The table lists the mean nearest-neighbour distance and density of 14 crystals of space group C2/m that contain calcium, calculated with MACE-MPA-0 in MACE. Unlike the other columns, the mean atomic mass comes from the formula alone.

```json
[
  {"crystal": "SrCa5", "mean nearest-neighbour distance (Å)": 3.949, "density (g/cm³)": 1.79, "mean atomic mass (u)": 48.00},
  {"crystal": "Ca6Ge2SO", "mean nearest-neighbour distance (Å)": 2.568, "density (g/cm³)": 2.90, "mean atomic mass (u)": 43.38},
  {"crystal": "Ca2CdC3N6", "mean nearest-neighbour distance (Å)": 1.542, "density (g/cm³)": 2.97, "mean atomic mass (u)": 26.05},
  {"crystal": "CaMgSe2", "mean nearest-neighbour distance (Å)": 2.698, "density (g/cm³)": 3.24, "mean atomic mass (u)": 55.58},
  {"crystal": "Ca2As2O7", "mean nearest-neighbour distance (Å)": 1.825, "density (g/cm³)": 3.44, "mean atomic mass (u)": 31.09},
  {"crystal": "CaCd2C3N6", "mean nearest-neighbour distance (Å)": 1.534, "density (g/cm³)": 3.76, "mean atomic mass (u)": 32.08},
  {"crystal": "SrCa3O4", "mean nearest-neighbour distance (Å)": 2.414, "density (g/cm³)": 3.77, "mean atomic mass (u)": 33.98},
  {"crystal": "BaCa3O4", "mean nearest-neighbour distance (Å)": 2.409, "density (g/cm³)": 4.14, "mean atomic mass (u)": 40.20},
  {"crystal": "CsRbCa2Y2Te6", "mean nearest-neighbour distance (Å)": 3.142, "density (g/cm³)": 4.22, "mean atomic mass (u)": 103.50},
  {"crystal": "CaMnTe2", "mean nearest-neighbour distance (Å)": 3.019, "density (g/cm³)": 5.03, "mean atomic mass (u)": 87.55},
  {"crystal": "CaGa4", "mean nearest-neighbour distance (Å)": 2.691, "density (g/cm³)": 5.16, "mean atomic mass (u)": 63.79},
  {"crystal": "Ca3PbO4", "mean nearest-neighbour distance (Å)": 2.406, "density (g/cm³)": 5.32, "mean atomic mass (u)": 48.93},
  {"crystal": "CaZrCo4Si4", "mean nearest-neighbour distance (Å)": 2.381, "density (g/cm³)": 5.60, "mean atomic mass (u)": 47.94},
  {"crystal": "Ca2PtRhO6", "mean nearest-neighbour distance (Å)": 2.095, "density (g/cm³)": 6.75, "mean atomic mass (u)": 47.41}
]
```

Of all entries, SrCa5 has the largest mean nearest-neighbour distance (3.949 Å) and CaCd2C3N6 the smallest (1.534 Å). In most cases, the crystals with the larger mean nearest-neighbour distance also have the higher mean atomic mass. One exception is SrCa5. Its mean nearest-neighbour distance is larger than that of CaGa4, 3.949 Å against 2.691 Å, but its mean atomic mass is lower, 48.00 u against 63.79 u.

Calculations of this kind do not show whether all these crystals can be made. Some exist only on paper.